Sheets that contain tellurium and their calculated ionisation energy and band gap

The table below lists the ionisation energy and band gap of 10 sheets that contain tellurium, calculated with PBEsol in VASP 6.6.1.

| crystal | ionisation energy (eV) | band gap (eV) |
|---|---|---|
| Bi4Sb2Te6S3 | 5.3 | 0.7 |
| SnBi2Te4 | 5.1 | 0.7 |
| Bi3SbTeSe5 | 5.7 | 0.7 |
| Zr3TeS5 | 5.8 | 0.6 |
| KSbTeSe | 5.1 | 0.6 |
| BiSb3TeSe5 | 5.4 | 0.5 |
| NaSbTeSe | 4.8 | 0.5 |
| Hf3TeSe2S3 | 5.5 | 0.4 |
| Pt3Te4S2 | 4.7 | 0.4 |
| Zr4TeSeS6 | 5.5 | 0.3 |

The highest ionisation energy in the table is that of Zr3TeS5, at 5.8 eV, whereas Pt3Te4S2, at 4.7 eV, has the lowest. No clear relation between the band gap and the ionisation energy is apparent in these data.